Let me start with what is in the table: 16 films with (001) faces and their ionisation energy, electron affinity, minimum direct gap and mean nearest-neighbour distance, each value from a VASP 6.6.1 calculation with r2SCAN.

| crystal | crystal structure | film | ionisation energy (eV) | electron affinity (eV) | minimum direct gap (eV) | mean nearest-neighbour distance (Å) |
|---|---|---|---|---|---|---|
| MgF2(001) | rutile | 6.0 Å | 8.685 | 1.506 | 7.18 | 1.891 |
| YN(001) | rock salt | 12.1 Å | 3.326 | 2.695 | 0.63 | 2.374 |
| MgO(001) | rock salt | 6.2 Å | 5.448 | 1.296 | 4.15 | 2.088 |
| SnO2(001) | Fd-3m | 8.9 Å | 6.525 | 4.916 | 1.61 | 2.071 |
| BaBr2(001) | Pnma | 4.9 Å | 7.715 | 2.072 | 5.79 | 3.213 |
| PbS(001) | rock salt | 15.0 Å | 4.421 | 3.356 | 1.06 | 2.837 |
| SnSe(001) | rock salt | 9.0 Å | 4.172 | 3.738 | 0.47 | 2.898 |
| MgZnO2(001) | I4_1/amd | 8.5 Å | 4.597 | 2.670 | 3.44 | 2.097 |
| HfO2(001) | Pnma | 6.5 Å | 7.144 | 2.639 | 4.71 | 2.048 |
| AgCl(001) | rock salt | 8.2 Å | 5.681 | 4.056 | 3.03 | 2.743 |
| InAs(001) | Pa-3 | 3.7 Å | 5.542 | 3.566 | 2.14 | 2.594 |
| GaAs(001) | Pa-3 | 6.9 Å | 5.494 | 3.922 | 1.92 | 2.423 |
| PbTe(001) | rock salt | 19.3 Å | 4.782 | 3.459 | 1.32 | 3.107 |
| PtP2(001) | Pa-3 | 5.7 Å | 5.591 | 4.969 | 0.62 | 2.203 |
| BaWO4(001) | I4_1/a | 9.4 Å | 7.260 | 2.257 | 5.00 | 1.947 |
| NaSbO2(001) | C2/c | 6.6 Å | 4.946 | 2.960 | 2.13 | 2.049 |

Nothing in the table has an ionisation energy above that of MgF2(001), 8.685 eV, or below that of YN(001), 3.326 eV. Broadly, crystals with a higher ionisation energy also have a larger minimum direct gap, though not every pair follows this. One exception is PtP2(001) against MgZnO2(001): PtP2(001) has the higher ionisation energy (5.591 eV against 4.597 eV), yet its minimum direct gap is smaller, 0.62 eV against 3.44 eV. Look also at SnO2(001) and MgO(001). With 6.525 eV against 5.448 eV, SnO2(001) has the higher ionisation energy, but its minimum direct gap of 1.61 eV is smaller than the 4.15 eV of MgO(001), so this pair breaks the tendency as well.